**Data brief: maximum shift of a host atom, outward shift of the neighbours and maximum atomic spin moment of gallium vacancies**

For each of 16 gallium vacancies, the table gives the maximum shift of a host atom, outward shift of the neighbours and maximum atomic spin moment as calculated with r2SCAN in the unnamed code.

```
crystal	crystal structure	defect	max. shift of a host atom (Å)	mean outward shift of neighbours (Å)	max. spin moment of an atom (μB)
Ga2SeS2	I4_1md	Ga vacancy, cell of 39 atoms	1.06	-0.4	0.330
GaInSe2	–	Ga vacancy, sheet, cell of 47 atoms	0.99	-0.3	0.097
AlGaBAs3	P3m1	Ga vacancy, cell of 23 atoms	0.26	-0.2	0.246
ZnGa2S4	I-4	Ga vacancy (site 2 of 2), cell of 34 atoms	0.06	0.0	0.371
GaInS3	R3c	Ga vacancy, cell of 39 atoms	0.23	0.1	0.208
GaBO3	R-3c	Ga vacancy, cell of 39 atoms	0.13	0.1	0.227
Al2Ga2SnO8	C2/m	Ga vacancy, cell of 38 atoms	0.31	0.2	0.809
InGaZnO4	R3m	Ga vacancy, cell of 27 atoms	0.44	0.2	0.369
Al2GaInO6	R3	Ga vacancy, cell of 39 atoms	0.27	0.2	0.582
ZnGa2O4	spinel	Ga vacancy, cell of 27 atoms	0.21	0.2	0.412
ScGaCu2O4	P-3m1	Ga vacancy, cell of 31 atoms	0.23	0.2	0.234
YGaO3	R32	Ga vacancy, cell of 39 atoms	1.16	0.2	0.474
Ga2CdO4	spinel	Ga vacancy, cell of 27 atoms	0.28	0.2	0.417
CaGa2O4	spinel	Ga vacancy, cell of 27 atoms	0.32	0.2	0.476
Al2Ga3InN6	Cm	Ga vacancy (site 3 of 3), cell of 35 atoms	0.27	0.2	0.530
YGaIn2N4	Cm	Ga vacancy, cell of 31 atoms	0.39	0.3	0.588
```

Of all the entries, the Ga vacancy in Al2Ga2SnO8 has the largest maximum atomic spin moment, at 0.809 μB. The smallest maximum atomic spin moment, 0.097 μB, is found for the Ga vacancy in GaInSe2. On the whole, the maximum atomic spin moment rises with the outward shift of the neighbours. Compare the Ga vacancy in GaInS3 with the Ga vacancy in Ga2SeS2: the outward shift of the neighbours is 0.1 Å against -0.4 Å, so larger for the Ga vacancy in GaInS3, while the maximum atomic spin moment of the Ga vacancy in GaInS3 is smaller, 0.208 μB against 0.330 μB. The Ga vacancy in ScGaCu2O4 and the Ga vacancy in ZnGa2S4 also run against the tendency. The outward shift of the neighbours of the Ga vacancy in ScGaCu2O4 is larger (0.2 Å versus 0.0 Å), but its maximum atomic spin moment is smaller than that of the Ga vacancy in ZnGa2S4 (0.234 μB versus 0.371 μB). The 4 crystals that contain aluminium have a mean maximum atomic spin moment of 0.542 μB, against 0.350 μB for the others.